Below we give the distance to the site's neighbours, change in volume per atom and density of states near the Fermi level for 8 point defects in crystals that contain tantalum, as calculated with PBE+D3(BJ) in VASP.

| crystal | crystal structure | defect | mean distance to neighbours (Å) | change in volume (%) | DOS within 0.4 eV of the Fermi level (states/eV per atom) |
|---|---|---|---|---|---|
| TaW3SeS7 | P3m1 | 14.3% P | 2.521 | -0.6 | 0.28 |
| TaMoSe4 | P-3m1 | Cl-doped, cell of 36 atoms | 2.524 | -0.5 | 0.32 |
| Ta2Mo2TeS7 | Cm | 14.3% As | 2.671 | 0.0 | 0.49 |
| TaWS4 | P-6m2 | 6.25% Cl | 2.538 | 0.3 | 0.25 |
| TaSe2 | CdI2 type | 25% Al, −3% biaxial strain in the (0001) plane | 2.513 | 0.3 | 0.30 |
| TaMoSe2S2 | P3m1 | Al-doped, cell of 24 atoms | 2.506 | 1.6 | 0.58 |
| TaMoS4 | P-6m2 | Y-doped, cell of 24 atoms | 2.595 | 3.7 | 0.25 |
| TaS2 | CdI2 type | 25% Bi | 2.686 | 11.6 | 0.34 |

We split the table into the 4 crystals that contain molybdenum and the others. Their mean density of states near the Fermi level is 0.41 states/eV per atom and 0.29 states/eV per atom, respectively. We find no clear trend linking the density of states near the Fermi level to the distance to the site's neighbours across these crystals.